The following table holds calculated ionisation energy, electron affinity and minimum direct gap for 12 single layers. The calculations used r2SCAN and were run in VASP 6.6.1. The crystal structures had been relaxed beforehand with PBE.

\begin{tabular}{lrrr}
\hline
crystal & ionisation energy (eV) & electron affinity (eV) & minimum direct gap (eV) \\
\hline
TiSnF8 & 11.26 & 7.0 & 4.3 \\
Zr2SnS6 & 6.99 & 6.0 & 1.4 \\
ZrTiSnS6 & 6.77 & 5.9 & 1.3 \\
ZrTiPtS6 & 6.44 & 5.3 & 1.4 \\
ZnSnBr6 & 7.55 & 5.2 & 2.4 \\
Ge2Sb2S5 & 5.65 & 4.8 & 0.9 \\
Pt2SnS6 & 6.70 & 4.5 & 2.2 \\
Sb2Se3 & 5.38 & 4.4 & 1.1 \\
LiInCl4 & 8.43 & 4.4 & 4.1 \\
GaTe & 5.54 & 3.8 & 2.1 \\
Ge2SeS & 4.82 & 3.3 & 1.7 \\
Sn2SeS & 4.63 & 3.2 & 1.5 \\
\hline
\end{tabular}

The electron affinity and the ionisation energy mostly rise together: crystals with a larger electron affinity usually show a higher ionisation energy. ZrTiPtS6 and LiInCl4 depart from this pattern. The electron affinity is larger for ZrTiPtS6 (5.3 eV) than for LiInCl4 (4.4 eV), yet the ionisation energy of ZrTiPtS6, at 6.44 eV, is lower than the 8.43 eV found for LiInCl4. No crystal here exceeds TiSnF8 in electron affinity, and none falls below Sn2SeS. Averaged over the 3 crystals that contain titanium, the electron affinity is 6.1 eV. Over the remaining crystals it is 4.4 eV.